Computed volume per atom and density of crystals of space group Pmc2_1 that contain silicon

The table holds calculated volume per atom and density. It covers 11 crystals of space group Pmc2_1 that contain silicon. The method is PBEsol, and the program is the unnamed code. Unlike the other columns, the mean atomic mass needs no calculation. It is fixed by the formula.

<table>
<tr><th>crystal</th><th>volume per atom (Å³)</th><th>mean atomic mass (u)</th><th>density (g/cm³)</th></tr>
<tr><td>Ti2SiC</td><td>11.61</td><td>33.96</td><td>4.9</td></tr>
<tr><td>ZrHfSi2</td><td>16.98</td><td>81.47</td><td>8.0</td></tr>
<tr><td>Hf2SiC</td><td>13.89</td><td>99.27</td><td>11.9</td></tr>
<tr><td>ZrHfSiC</td><td>14.08</td><td>77.45</td><td>9.1</td></tr>
<tr><td>PdPtSiGe</td><td>15.36</td><td>100.55</td><td>10.9</td></tr>
<tr><td>TiTaSi2</td><td>14.72</td><td>71.25</td><td>8.0</td></tr>
<tr><td>Pt2SiGe</td><td>15.56</td><td>122.72</td><td>13.1</td></tr>
<tr><td>Ni2SiGe</td><td>12.46</td><td>54.53</td><td>7.3</td></tr>
<tr><td>PdPtSi2</td><td>14.72</td><td>89.42</td><td>10.1</td></tr>
<tr><td>HfTiSi2</td><td>15.68</td><td>70.63</td><td>7.5</td></tr>
<tr><td>Zr2SiC</td><td>14.32</td><td>55.64</td><td>6.4</td></tr>
</table>

The density ranges from 4.9 g/cm³ for Ti2SiC to 13.1 g/cm³ for Pt2SiGe. Crystals with a higher density mostly have a higher mean atomic mass as well.

Hf2SiC and PdPtSiGe run against this tendency. The density of Hf2SiC is higher, at 11.9 g/cm³ against 10.9 g/cm³. Yet its mean atomic mass is lower, at 99.27 u against 100.55 u. The larger volume per atom of PdPtSiGe accounts for its lower density. That volume is 15.36 Å³. The value for Hf2SiC is 13.89 Å³. This more than offsets the heavier atoms of PdPtSiGe. The series Ti2SiC 4.9 g/cm³, Zr2SiC 6.4 g/cm³, Hf2SiC 11.9 g/cm³ replaces one element by the next one down its group. Each step raises the density.